**Computed band gap, effective electron mass and volume per atom for a set of crystals of space group Pmm2**

We calculated the band gap, effective electron mass and volume per atom of 7 crystals of space group Pmm2 with PBEsol, using the unnamed code, and collect the results in the table below. The calculations leave open whether all of the crystals considered can be made, as some of them exist only on paper.

```
crystal,band gap (eV),electron mass (mₑ),volume per atom (Å³)
MnCd3Se4,0.56,0.099,26.888
MnCd3Te4,0.90,0.135,32.852
MnCd3S4,0.88,0.181,23.442
LaNbPb2S2O4,1.33,0.417,20.713
RbScSeO,0.55,0.417,26.142
Ba2SrHf3O9,3.61,0.465,14.194
W3SeO12,0.74,0.673,13.363
```

A larger volume per atom is, for most of the crystals, accompanied by a smaller effective electron mass. For MnCd3Te4 and MnCd3Se4 the trend is reversed: MnCd3Te4 has the larger volume per atom of the two (32.852 Å³ against 26.888 Å³), while its effective electron mass is larger (0.135 mₑ against 0.099 mₑ). The effective electron mass ranges from 0.099 mₑ for MnCd3Se4 to 0.673 mₑ for W3SeO12. For the 3 crystals that contain cadmium, we obtain a mean effective electron mass of 0.138 mₑ, while the rest average 0.493 mₑ.